**Table of defect formation energy and maximum gap near the Fermi level for point defects in crystals that contain aluminium**

For 9 point defects in crystals that contain aluminium, the defect formation energy and maximum gap near the Fermi level were calculated with PBE in ABINIT and are given in the table.

\begin{tabular}{lrrrr}
\hline
crystal & crystal structure & defect & defect formation energy (eV) & max. gap near the Fermi level (eV) \\
\hline
LiAlO2 & R-3m & Li vacancy, cell of 63 atoms & 4.79 & 6.2 \\
ScAlMgO4 & R3m & Mg interstitial, +0.5\% biaxial strain in the (0001) plane, cell of 29 atoms & 4.56 & 3.7 \\
Al3GaO6 & Cm & O vacancy (site 1 of 6), cell of 29 atoms & 4.71 & 3.2 \\
AlBN2 & Cm & B interstitial, cell of 33 atoms & 3.34 & 1.5 \\
Al3Ga2InP6 & P31m & P vacancy (next to 3 Al and 1 Ga), cell of 35 atoms & 4.15 & 0.9 \\
Sc2AlN3 & Immm & Li interstitial, cell of 31 atoms & 2.46 & 0.8 \\
AlGaIn2S6 & R3 & Ga-on-In antisite (site 2 of 2), cell of 30 atoms & 0.07 & 0.6 \\
GaAlP2 & P3m1 & P-on-Al antisite, cell of 36 atoms & 2.94 & 0.4 \\
Al3GaP4 & P-43m & Al-on-P antisite, cell of 32 atoms & 4.08 & 0.3 \\
\hline
\end{tabular}

The maximum gap near the Fermi level and the defect formation energy tend to rise together across the table. Compared with the Al-on-P antisite in Al3GaP4, the Li interstitial in Sc2AlN3 goes against the tendency. Its maximum gap near the Fermi level is larger (0.8 eV against 0.3 eV), but its defect formation energy is lower (2.46 eV against 4.08 eV). Of all entries, the Li vacancy in LiAlO2 has the largest maximum gap near the Fermi level (6.2 eV) and the Al-on-P antisite in Al3GaP4 the smallest maximum gap near the Fermi level (0.3 eV). The 3 crystals that contain oxygen have a mean maximum gap near the Fermi level of 4.4 eV. The others have a mean maximum gap near the Fermi level of 0.8 eV.

Only neutral defects are included. Atoms added or removed are exchanged with the pure elements.